**Comparing shear modulus, elastic constant C12 and Debye temperature across crystals that contain oxygen**

We use the unnamed code with PBE to calculate the shear modulus, elastic constant C12 and Debye temperature of 8 crystals that contain oxygen. The table shows the results.

```
crystal           structure  shear modulus (GPa)  C12 (GPa)  elastic Debye temperature (K)
KBa4Bi3O             I4/mcm                15.11       10.0                            157
GeO2               P4_12_12                23.92        2.6                            330
CaLaBi2O6             Fm-3m                40.27       53.8                            317
ZnCdGe2O6                R3                42.93      119.6                            394
MnCoO3                  R-3                52.35      122.8                            483
AlGaCu2O4             P-3m1                68.13       77.7                            529
HgReO3     cubic perovskite                69.36      158.6                            353
ReMoO6                 P4mm                92.26      210.4                            557
```

Most crystals follow one pattern here: the higher the shear modulus, the higher the elastic constant C12. The trend breaks for GeO2 and KBa4Bi3O. Although the shear modulus of GeO2 is higher (23.92 GPa, compared with 15.11 GPa for KBa4Bi3O), the elastic constant C12 of GeO2 is lower (2.6 GPa, compared with 10.0 GPa). At 210.4 GPa, the elastic constant C12 of ReMoO6 is the highest elastic constant C12 in the table. The lowest elastic constant C12 belongs to GeO2, with 2.6 GPa.